### Crystals that contain silver: calculated elastic constant C33 and volume per atom

The following table summarises calculated elastic constant C33 and volume per atom for 13 crystals that contain silver, obtained with PET-OMat-S in UPET.

```
crystal,C33 (GPa),volume per atom (Å³)
K5AgSe3 (P-62m),21.6,37.794
Y4InAgHg2 (R-3m),100.8,25.695
LaZnAg (P-6m2),43.5,23.901
CuAgAu3Sn3 (P3m1),137.2,21.957
SrNiAgAs2 (I-4m2),99.3,20.088
Mn2CoAgSb2 (R3m),134.5,19.247
InAg2Au (P4/mmm),101.7,18.958
In2AgAuPd2 (P-6m2),163.1,18.332
NiAgSn (I4/mmm),151.8,17.246
FeAgPd6 (P4/mmm),182.7,15.266
AgPt3B (P6/mmm),400.4,14.914
CoAg (P4/nmm),139.0,14.429
Al6Co3AgPt2 (P-3m1),259.5,13.495
```

- The elastic constant C33 and the volume per atom broadly move in opposite directions. Where the elastic constant C33 is higher, the volume per atom is usually smaller.
- A counterexample is provided by CuAgAu3Sn3, whose elastic constant C33 of 137.2 GPa is higher than the 101.7 GPa of InAg2Au, while its volume per atom of 21.957 Å³ is larger than that of InAg2Au, which is 18.958 Å³.
- The elastic constant C33 ranges from 21.6 GPa for K5AgSe3 to 400.4 GPa for AgPt3B.

These calculations do not settle whether every crystal listed can be made, and some of them have so far existed only on paper.